Below are the defect formation energy and maximum shift of a host atom for 9 point defects in crystals that contain nitrogen. I obtained every value from r2SCAN+rVV10 calculations run in the unnamed code.

```json
[
  {"crystal": "Sc2InN3", "crystal structure": "P-3m1", "defect": "In-on-Sc antisite (site 3 of 3), cell of 48 atoms", "defect formation energy (eV)": 4.6, "max. shift of a host atom (Å)": 0.05},
  {"crystal": "Si3N4", "crystal structure": "P6_3/m", "defect": "Li interstitial, cell of 43 atoms", "defect formation energy (eV)": 2.5, "max. shift of a host atom (Å)": 0.06},
  {"crystal": "YScInN3", "crystal structure": "P3m1", "defect": "In-on-Sc antisite (site 1 of 2), cell of 36 atoms", "defect formation energy (eV)": 4.5, "max. shift of a host atom (Å)": 0.08},
  {"crystal": "Y3Sc4InN8", "crystal structure": "Pmmm", "defect": "N vacancy (next to 4 Sc and 2 Y), cell of 31 atoms", "defect formation energy (eV)": 4.0, "max. shift of a host atom (Å)": 0.12},
  {"crystal": "Y3Sc4N7", "crystal structure": "C2/m", "defect": "Y vacancy (site 1 of 2), cell of 41 atoms", "defect formation energy (eV)": 9.2, "max. shift of a host atom (Å)": 0.23},
  {"crystal": "InN", "crystal structure": "rock salt", "defect": "Co interstitial, cell of 33 atoms", "defect formation energy (eV)": 4.8, "max. shift of a host atom (Å)": 0.33},
  {"crystal": "Sc8N5", "crystal structure": "R-3m", "defect": "Sc interstitial, cell of 53 atoms", "defect formation energy (eV)": 4.8, "max. shift of a host atom (Å)": 0.33},
  {"crystal": "V5P3N", "crystal structure": "P6_3/mcm", "defect": "O interstitial, cell of 37 atoms", "defect formation energy (eV)": 2.2, "max. shift of a host atom (Å)": 0.66},
  {"crystal": "AlIn3P3N", "crystal structure": "Amm2", "defect": "In vacancy (next to 1 N), cell of 31 atoms", "defect formation energy (eV)": 4.5, "max. shift of a host atom (Å)": 0.72}
]
```

Of the crystals in the table, the In vacancy in AlIn3P3N has the largest maximum shift of a host atom (0.72 Å) and the In-on-Sc antisite in Sc2InN3 the smallest maximum shift of a host atom (0.05 Å). The values of maximum shift of a host atom do not follow the defect formation energy in any obvious way. Among the crystals that contain scandium, 5 in all, the maximum shift of a host atom averages 0.16 Å, against 0.44 Å for the others.

I treat the defects as neutral, with energies for atoms exchanged with the pure elements.